# Calculated shear modulus and density for crystals that contain gallium

The table lists shear modulus and density for 10 crystals that contain gallium, calculated with GFN1-xTB in tblite.

```
crystal            shear modulus (GPa)  density (g/cm³)
AlGa5As5N (Pm)                   30.08             4.93
Ga2In3AsN6 (P3m1)                15.83             5.88
AlGa4InAs2P4 (Cm)                33.97             4.19
Al3GaIn2P6 (P3m1)                31.83             3.39
Al4Ga4SbP7 (Pm)                  36.04             3.34
Ga3InO6 (R3)                     21.43             6.30
Al2Ga4As5P (P1)                  31.38             4.46
Al4GaInP6 (Cm)                   34.13             2.97
Ga5SbAs3P (Cm)                   29.66             4.90
VGa3O7 (R3m)                     24.63             4.73
```

At 36.04 GPa, the shear modulus of Al4Ga4SbP7 is the highest shear modulus in the table. At 15.83 GPa, that of Ga2In3AsN6 is the lowest shear modulus. A higher shear modulus tends to go with a lower density, with some exceptions. Compared with VGa3O7, AlGa5As5N has the higher shear modulus (30.08 GPa against 24.63 GPa), yet its density of 4.93 g/cm³ is higher than the 4.73 g/cm³ of VGa3O7. For the 6 crystals that contain aluminium, the shear modulus averages 32.91 GPa. The remaining crystals average 22.89 GPa.

These calculations do not show whether all of these crystals can be made. Some exist only on paper.